## Table of distance to the site's neighbours and gap between filled and empty levels for point defects in crystals that contain strontium

Data: distance to the site's neighbours and gap between filled and empty levels of 8 point defects in crystals that contain strontium, each value calculated in the unnamed code with r2SCAN+rVV10.

| crystal | crystal structure | defect | mean distance to neighbours (Å) | gap between filled and empty levels (eV) |
|---|---|---|---|---|
| Sr3Ti2O7 | I4/mmm | Se-doped, cell of 48 atoms | 2.400 | 1.678 |
| SrYCuSe3 | Cmcm | Zn-doped, cell of 36 atoms | 2.450 | 0.000 |
| SrCuAs | P6_3/mmc | Zn-doped, cell of 24 atoms | 2.464 | 0.000 |
| SrBi2O4 | C2/m | S-doped, cell of 28 atoms | 2.466 | 2.937 |
| SrAlGaS4 | P4/nbm | Sn-doped, cell of 28 atoms | 2.540 | 0.448 |
| SrO2 | Cmcm | 12.5% Ba | 2.636 | 2.880 |
| SrTiO3 | I4/mcm | W-doped, cell of 40 atoms | 2.671 | 0.000 |
| SrCaSb | I4/mmm | Si-doped, cell of 30 atoms | 3.296 | 0.000 |

In the table, Si-doped SrCaSb has the largest distance to the site's neighbours, at 3.296 Å, and Se-doped Sr3Ti2O7 has the smallest distance to the site's neighbours, at 2.400 Å. The distance to the site's neighbours does not follow the gap between filled and empty levels in any evident way in this table.